This table contains calculated values of density of states near the Fermi level and substitution energy for 12 point defects in crystals that contain magnesium. All calculations were done in GPAW 26.7.0 using PBEsol.

\begin{tabular}{lrrrr}
\hline
crystal & crystal structure & defect & DOS within 0.4 eV of the Fermi level (states/eV per atom) & substitution energy (eV) \\
\hline
Mg4GaBi & R-3m & Ag-doped, cell of 24 atoms & 0.184 & 0.121 \\
Li3MgAl4 & P-4m2 & Zn-doped, cell of 32 atoms & 0.325 & 0.268 \\
Mg4AlSb & R-3m & Pb-doped, cell of 24 atoms & 0.256 & 0.331 \\
Mg6GaCu & Amm2 & Li-doped, cell of 32 atoms & 0.335 & -0.290 \\
LiMgSb & half-Heusler & Bi-doped, cell of 24 atoms & 0.200 & 0.302 \\
MgZrSb2 & R-3m & S-doped, cell of 28 atoms & 0.456 & -1.757 \\
MgAl3 & Cmmm & Si-doped, cell of 32 atoms & 0.353 & 0.190 \\
MgAl2Cu & Cmcm & Fe-doped, cell of 32 atoms & 0.362 & 0.382 \\
Mg16ScAl12 & I-43m & Sn-doped, cell of 29 atoms & 0.406 & 0.024 \\
Ca2Mg3In & R-3m & Cd-doped, cell of 24 atoms & 0.601 & -0.386 \\
Li11Mg & P-6m2 & Zn-doped, cell of 48 atoms & 0.440 & -0.108 \\
Mg2Al5 & I4/mmm & Hg-doped, cell of 35 atoms & 0.377 & -0.032 \\
\hline
\end{tabular}

With 0.382 eV, Fe-doped MgAl2Cu has the highest substitution energy in the table, while S-doped MgZrSb2 has the lowest, −1.757 eV. For most crystals in the table, a higher substitution energy corresponds to a lower density of states near the Fermi level. One exception is Fe-doped MgAl2Cu. Its substitution energy is higher than that of Ag-doped Mg4GaBi (0.382 eV against 0.121 eV), but its density of states near the Fermi level, 0.362 states/eV per atom, is higher than that of Ag-doped Mg4GaBi, 0.184 states/eV per atom. Of the crystals in the table, 6 contain aluminium. Their mean substitution energy is 0.194 eV, while that of the others is −0.353 eV. All defects are taken as neutral. Their energies refer to atoms exchanged with the pure elements.